## Calculated mean nearest-neighbour distance, formation energy and density for a set of crystals of four elements

The table below lists the mean nearest-neighbour distance, formation energy and density of 8 crystals of four elements. All values were calculated with MACE-MPA-0 in MACE 0.3.16.

| crystal | mean nearest-neighbour distance (Å) | formation energy (eV/atom) | density (g/cm³) |
|---|---|---|---|
| Hg5PbTe5Se (P3m1) | 2.872 | −0.19 | 7.034 |
| MnFe2CoNi8 (Pmm2) | 2.493 | −0.09 | 8.538 |
| PdPtSiGe (Pm) | 2.483 | −0.54 | 10.583 |
| NaLiNb2O6 (R32) | 2.050 | −2.57 | 4.389 |
| MgZn3Cd2O6 (P31m) | 2.022 | −1.61 | 5.429 |
| MgZn2CdO4 (Ima2) | 2.004 | −1.72 | 4.881 |
| HfSi2GeO8 (P1) | 1.802 | −2.72 | 5.892 |
| Ti2SiGeO8 (I-4) | 1.775 | −2.62 | 4.769 |

- Crystals with a higher density generally have a higher formation energy as well, although the relation is not strict.
- One deviation concerns HfSi2GeO8 and NaLiNb2O6. The density is higher for HfSi2GeO8, at 5.892 g/cm³ against 4.389 g/cm³, but the formation energy of HfSi2GeO8, −2.72 eV/atom, is lower than that of NaLiNb2O6, −2.57 eV/atom.
- Of all the entries, PdPtSiGe shows the highest density (10.583 g/cm³), while NaLiNb2O6 shows the lowest density (4.389 g/cm³).

Computations of this nature leave open whether every one of these crystals can be produced, and a number of them remain theoretical.